## Volumes per atom of crystals that contain silicon

For 10 crystals that contain silicon, the volumes per atom given here were calculated with PET-MAD-S 1.6, using UPET. The mean atomic mass is included for reference. It is derived from the composition, not calculated.

```
crystal,structure,mean atomic mass (u),volume per atom (Å³)
SiSn,Cm,73.40,26.892
Si2Ge5Sn,P-42m,67.25,23.512
Si7Ge,Cmm2,33.65,21.636
ZrNb3Si4,Pmm2,60.29,16.558
SiO2,I-42d,20.03,14.960
SiGe2C2,R3m,39.47,13.174
BaSiF6,R-3m,34.93,13.088
Si4GeC3,Pm,27.63,12.462
ZrSi2N4,I-42d,29.06,10.495
Al2SiO5,P-1,20.26,9.191
```

A tendency can be seen for the mean atomic mass to be higher in those crystals whose volume per atom is larger. The tendency does not hold for SiO2 and ZrSi2N4. With a volume per atom of 14.960 Å³, SiO2 exceeds ZrSi2N4 (10.495 Å³) in this respect, but its mean atomic mass of 20.03 u is lower than that of ZrSi2N4, which is 29.06 u. With 26.892 Å³, SiSn shows the largest volume per atom of the set, while Al2SiO5, with 9.191 Å³, shows the smallest.